# Results for crystals of space group Pmmn that contain oxygen: Debye temperature, density, Young's modulus and Poisson's ratio

The table below lists the Debye temperature, density, Young's modulus and Poisson's ratio of 9 crystals of space group Pmmn that contain oxygen, as calculated with MACE-MPA-0 in MACE. These results do not indicate whether each crystal can actually be made, and some of the crystals exist only on paper.

| crystal | elastic Debye temperature (K) | density (g/cm³) | Young's modulus (GPa) | Poisson's ratio |
|---|---|---|---|---|
| Gd4BiSbO4 | 242 | 8.205 | 85 | 0.31 |
| SiGeSn2O8 | 611 | 6.027 | 254 | 0.28 |
| MgCdO2 | 473 | 5.990 | 162 | 0.30 |
| SiGe2SnO8 | 709 | 5.824 | 311 | 0.25 |
| BaSrCuO3 | 373 | 5.749 | 119 | 0.28 |
| TiSiGe2O8 | 815 | 5.092 | 344 | 0.24 |
| MgCo2O4 | 573 | 4.874 | 176 | 0.31 |
| ScBO3 | 477 | 3.190 | 87 | 0.39 |
| RbNaO2 | 255 | 3.174 | 34 | 0.32 |

The highest Poisson's ratio in the table belongs to ScBO3 (0.39). The lowest belongs to TiSiGe2O8 (0.24). The Poisson's ratio tends to decrease as the Young's modulus increases. Crystals whose Young's modulus is higher mostly show a lower Poisson's ratio.

This does not hold for MgCo2O4 and BaSrCuO3. The Young's modulus is 176 GPa for MgCo2O4 and 119 GPa for BaSrCuO3, whereas the Poisson's ratio is 0.31 for MgCo2O4 and 0.28 for BaSrCuO3, so that the Poisson's ratio of MgCo2O4 is higher. For the 3 crystals in the table that contain germanium, the mean Poisson's ratio amounts to 0.26. The remaining crystals average 0.32.